### The maximum atomic spin moment and gap between filled and empty levels of point defects in crystals that contain gallium

This table brings together 12 point defects in crystals that contain gallium and reports their maximum atomic spin moment and gap between filled and empty levels, which we compute with HSE06@PBE in GPAW. We take the geometries from an earlier relaxation with r2SCAN.

| crystal | crystal structure | defect | max. spin moment of an atom (μB) | gap between filled and empty levels (eV) |
|---|---|---|---|---|
| Al2GaF9 | Cmmm | O-doped, cell of 24 atoms | 0.51 | 3.673 |
| Al2Ga2SiO8 | Cm | 6.25% N | 0.28 | 3.094 |
| Ga2O3 | R-3c | 4.17% N | 0.27 | 2.357 |
| KGaF4 | I-4m2 | Zn-doped, cell of 30 atoms | 0.24 | 2.119 |
| Ga2HgSe4 | I-4 | Sb-doped, cell of 35 atoms | 0.24 | 0.800 |
| Al2GaInN4 | P-42m | In vacancy, cell of 31 atoms | 0.23 | 1.012 |
| GaN | zinc blende | Ga vacancy, cell of 31 atoms | 0.23 | 1.003 |
| ZnGa2S4 | I-4 | Sb-doped, cell of 35 atoms | 0.22 | 0.914 |
| GaTeCl | – | Si-doped, sheet, cell of 36 atoms | 0.15 | 0.942 |
| Ga4Se3S | – | Se-on-Ga antisite (site 4 of 4), sheet, cell of 32 atoms | 0.15 | 0.609 |
| LiGaS2 | Pna2_1 | Li-on-S antisite (site 1 of 2), cell of 32 atoms | 0.15 | 0.702 |
| GaInS2 | – | Cd-doped, sheet, cell of 36 atoms | 0.10 | 0.896 |

Cd-doped GaInS2 has the smallest maximum atomic spin moment of the set and O-doped Al2GaF9 the largest, with 0.10 μB and 0.51 μB. A larger gap between filled and empty levels usually goes with a larger maximum atomic spin moment, although the trend is not strict. One exception involves Si-doped GaTeCl and Sb-doped Ga2HgSe4. Although Si-doped GaTeCl has the larger gap between filled and empty levels, with 0.942 eV against 0.800 eV, its maximum atomic spin moment of 0.15 μB is smaller than that of Sb-doped Ga2HgSe4, 0.24 μB. Of the crystals in the table, 3 contain aluminium. Their mean maximum atomic spin moment is 0.34 μB, against 0.19 μB for the remainder.